**Crystals that contain chlorine and their calculated effective hole mass and band gap**

The table below contains 9 crystals that contain chlorine, together with their effective hole mass and band gap as calculated in GPAW with PBEsol.

```
crystal                 hole mass (mₑ)  band gap (eV)
FeAsCl (Pmn2_1)                  1.464          0.351
Cs2AlInBr2Cl4 (I4/mmm)           0.798          2.243
PbCl2 (Pnma)                     3.311          3.708
CsRbAgBiCl6 (F-43m)              0.382          1.541
Mg3H2Cl4 (I4/mmm)                0.871          3.698
KNa2Cl3 (Immm)                   1.422          4.916
Ga4As2BrCl (Pm)                  0.650          0.730
ZrPCl (P-4m2)                    0.923          0.409
CsPbBr2Cl (P4/mmm)               0.141          1.397
```

The largest band gap in the table belongs to KNa2Cl3, at 4.916 eV, and the smallest to FeAsCl, at 0.351 eV. There is no clear tendency linking the effective hole mass to the band gap here.